Collected here are 13 crystals of space group Pm-3m together with their bulk modulus and heat capacity at 300 K, as calculated in UPET with PET-OMAD-S.

\begin{tabular}{lrr}
\hline
crystal & bulk modulus (GPa) & isobaric heat capacity at 300 K (J/(K·mol of atoms)) \\
\hline
KNa3Cl4 & 23.01 & 26 \\
Li4BrCl3 & 34.03 & 25 \\
Ca3PbTe4 & 39.90 & 25 \\
CaPb3Te4 & 41.86 & 26 \\
Mg8Si3Sn & 50.24 & 23 \\
Pb4SeS3 & 53.24 & 26 \\
SrPb3S4 & 53.63 & 25 \\
La4P3Te & 79.22 & 24 \\
La4P3S & 79.63 & 24 \\
Y4SbP3 & 89.74 & 24 \\
CaMg3O4 & 142.11 & 20 \\
Ti3InC & 146.72 & 21 \\
ZrIn3N4 & 173.58 & 22 \\
\hline
\end{tabular}

Of the crystals in the table, ZrIn3N4 has the highest bulk modulus, at 173.58 GPa, while KNa3Cl4 has the lowest, at 23.01 GPa. The bulk modulus and the heat capacity at 300 K largely run against each other: a higher bulk modulus usually comes with a lower heat capacity at 300 K. Pb4SeS3 and Li4BrCl3 provide a counterexample. The bulk modulus of Pb4SeS3 is higher (53.24 GPa against 34.03 GPa), but the heat capacity at 300 K of Pb4SeS3 is higher (26 J/(K·mol of atoms) against 25 J/(K·mol of atoms)). Among the crystals, 4 contain lead. Their bulk modulus averages 47.16 GPa, while that of the others averages 90.92 GPa.